A computational survey of surface energy, density of states near the Fermi level and work function in films that contain zirconium

Calculated values of the surface energy, density of states near the Fermi level and work function are presented for 10 films that contain zirconium. The calculations were carried out with Quantum ESPRESSO 7.5 at the PBEsol level.

```
crystal          crystal structure    film  surface energy (J/m²)  DOS within 0.2 eV of the Fermi level (states/eV per atom)  work function (eV)
Zr4TaC5(110)                I4/mmm   6.9 Å                    1.8                                                      0.161               3.750
ZrHf4C5(110)                  C2/m  12.3 Å                    3.8                                                      0.195               3.759
ZrHf2CN2(110)                 I4mm   6.8 Å                    1.7                                                      0.220               2.704
Zr5C2N3(100)                  C2/m  14.6 Å                    2.1                                                      0.253               2.666
ZrTaC2(11-20)                 R-3m   8.0 Å                    3.5                                                      0.286               3.658
ZrMoP2(11-20)                P-6m2   4.9 Å                    2.2                                                      0.520               4.086
ZrTi2N3(10-10)               P-3m1   5.3 Å                    3.0                                                      0.552               4.098
ZrTiSi2Ge2(100)                 C2   6.6 Å                    1.7                                                      0.578               4.142
Zr2NiPt(010)                  Amm2   8.4 Å                    2.0                                                      0.788               3.714
Zr2Pd(100)                  I4/mmm   8.3 Å                    2.1                                                      1.065               3.682
```

- No clear relationship between the work function and the density of states near the Fermi level emerges from this table.
- Values of the density of states near the Fermi level range from 0.161 states/eV per atom for Zr4TaC5(110) to 1.065 states/eV per atom for Zr2Pd(100).
- Averaged over the 5 crystals that contain carbon, the density of states near the Fermi level is 0.223 states/eV per atom. For the other crystals the mean is 0.701 states/eV per atom.